**Calculated gap between filled and empty levels and maximum atomic spin moment for point defects in crystals that contain oxygen**

Below are 8 point defects in crystals that contain oxygen with their gap between filled and empty levels and maximum atomic spin moment. All values were calculated with HSEsol using VASP. Structures come from an earlier relaxation with r2SCAN.

| crystal | crystal structure | defect | gap between filled and empty levels (eV) | max. spin moment of an atom (μB) |
|---|---|---|---|---|
| Zr2HfTiO8 | I-4 | In-doped, cell of 48 atoms | 0.0 | 0.1 |
| ZnCO3 | R-3c | Zn vacancy, cell of 39 atoms | 0.0 | 0.1 |
| NaReO4 | I4_1/a | Na vacancy, cell of 23 atoms | 0.0 | 0.1 |
| TiO2 | Pbcn | 25% Ga | 1.4 | 0.4 |
| Al2SiO5 | P-1 | Al-on-Si antisite (site 1 of 2), cell of 32 atoms | 0.3 | 0.5 |
| SiGeO4 | Cmmm | Ge vacancy, cell of 23 atoms | 0.0 | 0.5 |
| RbCOF3 | P2_1/c | N-doped, cell of 24 atoms | 2.8 | 0.6 |
| NiCO3 | R-3c | Zn-doped, cell of 40 atoms | 5.0 | 1.7 |

The gap between filled and empty levels and the maximum atomic spin moment broadly move together: crystals with a larger gap between filled and empty levels generally have a larger maximum atomic spin moment. Compare TiO2 with 25% Ga with the Ge vacancy in SiGeO4: the gap between filled and empty levels is 1.4 eV against 0.0 eV, so larger for TiO2 with 25% Ga, while the maximum atomic spin moment of TiO2 with 25% Ga is smaller, 0.4 μB against 0.5 μB. Averaged over the 3 crystals that contain carbon, the maximum atomic spin moment is 0.8 μB. The remaining crystals average 0.3 μB.